**Crystals of two elements, calculated minimum direct gaps**

Below are calculated values of the minimum direct gaps for 12 crystals of two elements. The method throughout was rev-vdW-DF2, run in Quantum ESPRESSO. The crystal structures had been relaxed beforehand with PBEsol. The mean atomic mass given in the table is simply taken from the formula of each crystal.

| crystal | structure | minimum direct gap (eV) | mean atomic mass (u) |
|---|---|---|---|
| Hf3N4 | Fd-3m | 1.1 | 84.50 |
| ZnO | wurtzite | 0.8 | 40.69 |
| ZnS | wurtzite | 2.1 | 48.72 |
| MgSe | wurtzite | 2.6 | 51.64 |
| ZnTe | wurtzite | 1.2 | 96.49 |
| CuI | wurtzite | 1.2 | 95.22 |
| Si3Ge | P-4m2 | 0.6 | 39.22 |
| ZnSe | zinc blende | 1.2 | 72.18 |
| SnO2 | Pbcn | 1.2 | 50.24 |
| MgO | wurtzite | 3.5 | 20.15 |
| ZnSe | wurtzite | 1.3 | 72.18 |
| Rb2S | antifluorite | 2.3 | 67.67 |

In this table there is no clear relation between mean atomic mass and minimum direct gap. In the series ZnO 0.8 eV, ZnS 2.1 eV, ZnSe (wurtzite) 1.3 eV, ZnTe 1.2 eV, only one element is swapped for the next one down its group, and the minimum direct gap does not move in one direction all the way.